# Crystals that contain tin, calculated density and volume per atom

For 10 crystals that contain tin, density and volume per atom were calculated with PBE using VASP and are tabulated below. The formula alone gives the mean atomic mass. It is not a calculated result.

| crystal | mean atomic mass (u) | density (g/cm³) | volume per atom (Å³) |
|---|---|---|---|
| LaRu3Sn2 (P6/mmm) | 113 | 9.2 | 20.4 |
| Cu2ZnSnSe4 (Aem2) | 78 | 5.4 | 24.2 |
| Ag3Au7Sn2Bi3 (P3m1) | 171 | 12.0 | 23.7 |
| Ba2Sn2Te3Se3 (P-6m2) | 113 | 5.6 | 33.6 |
| Si2GeSn3N8 (Pm) | 43 | 5.1 | 13.9 |
| Ti2SnC (P6_3/mmc) | 57 | 6.2 | 15.1 |
| Nb6InSn (Pm-3) | 99 | 8.7 | 18.8 |
| SnPbTeS (Pmm2) | 121 | 6.3 | 31.9 |
| CuAg11Sn4 (Pm) | 108 | 9.4 | 19.0 |
| Cd3Sn3B2C2 (P-6m2) | 74 | 6.7 | 18.4 |

A higher mean atomic mass tends to go with a larger volume per atom, with some exceptions. Compared with Ba2Sn2Te3Se3, Ag3Au7Sn2Bi3 has the higher mean atomic mass (171 u against 113 u), yet its volume per atom of 23.7 Å³ is smaller than the 33.6 Å³ of Ba2Sn2Te3Se3. Ba2Sn2Te3Se3 has the largest volume per atom (33.6 Å³), Si2GeSn3N8 the smallest volume per atom (13.9 Å³).